## Band gap, lattice parameter a, formation energy and density of crystals of space group Pmmm that contain oxygen

This table lists the band gap, lattice parameter a, formation energy and density of 8 crystals of space group Pmmm that contain oxygen, which I calculated with PBEsol in CP2K.

| crystal | band gap (eV) | a (Å) | formation energy (eV/atom) | density (g/cm³) |
|---|---|---|---|---|
| Ti3TaO8 | 0.000 | 2.9765 | −3.0446 | 5.843 |
| WMoO5 | 0.000 | 3.7785 | −2.0856 | 6.522 |
| HfTi2NbO8 | 0.000 | 3.0394 | −3.1063 | 6.127 |
| HfSi2SnO8 | 1.869 | 2.9810 | −2.5200 | 6.551 |
| Si2SnPbO8 | 0.360 | 3.0476 | −1.7695 | 6.602 |
| Si2SnCO8 | 0.000 | 2.7643 | −1.2506 | 4.827 |
| BaSrZrSnO6 | 3.015 | 4.1828 | −2.7803 | 6.110 |
| TaNb3O8 | 0.000 | 2.9005 | −2.6242 | 6.952 |

I find the highest formation energy for Si2SnCO8 (−1.2506 eV/atom) and the lowest formation energy for HfTi2NbO8 (−3.1063 eV/atom). I could not find a clear link between the formation energy and the lattice parameter a in these data. The 3 crystals that contain silicon have a mean formation energy of −1.8467 eV/atom, the others one of −2.7282 eV/atom.

I used PBEsol for the band gaps, which usually come out smaller than measured values.